### Calculated elastic constant C11, bulk modulus and band gap of crystals of space group P-6m2 that contain sulfur

For 7 crystals of space group P-6m2 that contain sulfur, the elastic constant C11, bulk modulus and band gap were calculated with rVV10 in VASP, and the results are collected in the following table.

| crystal | C11 (GPa) | bulk modulus (GPa) | band gap (eV) |
|---|---|---|---|
| WMoS4 | 216.6 | 59.7 | 0.854 |
| WMo3S8 | 211.8 | 59.3 | 0.827 |
| NbWS4 | 193.2 | 57.3 | 0.000 |
| WMoSe2S2 | 191.8 | 55.0 | 0.780 |
| TaSbS4 | 140.6 | 45.8 | 0.000 |
| NbSbS4 | 129.3 | 43.9 | 0.000 |
| ZrWTe2S2 | 79.8 | 43.1 | 0.000 |

The ordering of the crystals by the elastic constant C11 coincides entirely with their ordering by the bulk modulus. Of all entries, the elastic constant C11 of WMoS4 is the highest, with 216.6 GPa. The elastic constant C11 of ZrWTe2S2 is the lowest, with 79.8 GPa.